The table below lists the change in volume per atom and distance to the site's neighbours of 15 point defects in crystals that contain selenium, all calculated with rev-vdW-DF2 in VASP 6.6.1.

<table>
<tr><th>crystal</th><th>crystal structure</th><th>defect</th><th>change in volume (%)</th><th>mean distance to neighbours (Å)</th></tr>
<tr><td>ReW2MoSe8</td><td>Pmm2</td><td>P-doped, cell of 24 atoms</td><td>-2.208</td><td>2.436</td></tr>
<tr><td>ZrSnSe3S</td><td>P3m1</td><td>8.33% Sb, +2.4% biaxial strain in the (0001) plane</td><td>-1.709</td><td>3.002</td></tr>
<tr><td>ZrHfSe4</td><td>P-3m1</td><td>12.5% Sb</td><td>0.607</td><td>3.035</td></tr>
<tr><td>ZrPt2Se6</td><td>P-3m1</td><td>Ta-doped, cell of 36 atoms</td><td>-0.478</td><td>2.631</td></tr>
<tr><td>CuSe2O5</td><td>C2/c</td><td>Bi-doped, cell of 32 atoms</td><td>6.643</td><td>2.297</td></tr>
<tr><td>TaMoTe2Se2</td><td>P3m1</td><td>12.5% Bi, +1.2% biaxial strain in the (0001) plane</td><td>-0.982</td><td>2.892</td></tr>
<tr><td>MoTeSe</td><td>P-3m1</td><td>P-doped, cell of 24 atoms</td><td>-1.085</td><td>2.411</td></tr>
<tr><td>W4Te3Se5</td><td>P3m1</td><td>6.67% P</td><td>-0.643</td><td>2.413</td></tr>
<tr><td>Hf4TeSe7</td><td>P3m1</td><td>P-doped, cell of 36 atoms</td><td>-1.429</td><td>2.543</td></tr>
<tr><td>SnSe2</td><td>CdI2 type</td><td>Te-doped, cell of 27 atoms</td><td>1.417</td><td>2.924</td></tr>
<tr><td>PtSn2SeS5</td><td>P3m1</td><td>Cr-doped, cell of 36 atoms</td><td>-1.050</td><td>2.423</td></tr>
<tr><td>Ga2SeS</td><td>P-6m2</td><td>12.5% P</td><td>-0.420</td><td>2.336</td></tr>
<tr><td>NbSe2</td><td>P6_3/mmc</td><td>S-doped, cell of 24 atoms</td><td>-0.723</td><td>2.458</td></tr>
<tr><td>Pt2TeSeS2</td><td>P3m1</td><td>12.5% Ga</td><td>1.163</td><td>2.631</td></tr>
<tr><td>BiSbTe2Se</td><td>C2/m</td><td>12.5% Br</td><td>0.864</td><td>3.078</td></tr>
</table>

There is no obvious connection between the change in volume per atom and the distance to the site's neighbours across these crystals.